This table collects calculated densities for 9 crystals of two elements. The method throughout is r2SCAN+SOC, and the program is VASP. The mean atomic mass listed here follows from the formula alone and is not an output of the calculations.

| crystal | structure | density (g/cm³) | mean atomic mass (u) |
|---|---|---|---|
| PbTe | rock salt | 8.0 | 167.40 |
| SnO | P4/nmm | 6.3 | 67.35 |
| ZrO2 | fluorite | 6.2 | 41.07 |
| GaN | zinc blende | 6.1 | 41.87 |
| CdTe | zinc blende | 5.6 | 120.00 |
| SnSe2 | CdI2 type | 5.5 | 92.22 |
| GaAs | zinc blende | 5.3 | 72.32 |
| CsCl | CsCl type | 3.9 | 84.18 |
| NaI | rock salt | 3.7 | 74.95 |

The highest density in the table belongs to PbTe (8.0 g/cm³). The lowest density belongs to NaI (3.7 g/cm³). Knowing the mean atomic mass of a crystal here tells one little about its density.